# Selected crystals of space group P-43m and their calculated band gaps

Listed below are 11 crystals of space group P-43m together with their band gaps. These quantities were computed with r2SCAN, and the calculations were run in VASP 6.6.1. The atomic positions and cell shapes were taken from earlier relaxations carried out with PBE. The mean atomic mass given in the table is not a result of the calculations. It follows directly from the chemical formula.

| crystal | mean atomic mass (u) | band gap (eV) |
|---|---|---|
| SiGeC4N8 | 18.6 | 4.9 |
| ScAl3N4 | 22.7 | 3.7 |
| K3NaLi4S4 | 24.7 | 3.2 |
| Rb4VS4 | 57.9 | 0.0 |
| Hf3SnO8 | 65.2 | 4.4 |
| Ti4Co3Ni5Sn4 | 71.0 | 0.0 |
| Y3ZnTlP4 | 73.4 | 1.2 |
| Ge3Sn4C | 88.1 | 0.0 |
| AlGa3Sb4 | 90.4 | 0.4 |
| PdPtSi | 109.9 | 0.0 |
| In4Sb3As | 112.4 | 0.0 |

Crystals with a larger band gap generally have a lower mean atomic mass, although the relation is not strict. A counterexample is provided by Y3ZnTlP4 and Rb4VS4. With a band gap of 1.2 eV, Y3ZnTlP4 exceeds the 0.0 eV of Rb4VS4 in this respect, yet its mean atomic mass is higher: 73.4 u, as opposed to 57.9 u for Rb4VS4.